Net spin moment per atom and formation energy of crystals that contain oxygen

The table lists the net spin moment per atom and formation energy of 9 crystals that contain oxygen. All values were calculated with PBE in VASP. Whether every crystal here can be made is not shown by calculations of this kind. Some of them exist only on paper.

```
crystal     structure  net moment per atom (μB)  formation energy (eV/atom)
Mn3SnO           R-3m                     0.000                     −0.3189
Ti2IrRuO8        Cmm2                     0.074                     −1.9330
Ta2VO6        P-42_1m                     0.325                     −2.6509
CaFeSO           Pmmm                     0.789                     −1.3150
Li2Mn3CuO8       R-3m                     0.557                     −1.6886
ScFeO3            R-3                     0.000                     −2.3200
VMnO4          Pmn2_1                     0.667                     −1.9999
Y2TiAlO6        Fm-3m                     0.067                     −3.0560
CrFeO3            R-3                     0.400                     −1.6376
```

The formation energy shows no clear trend with the net spin moment per atom.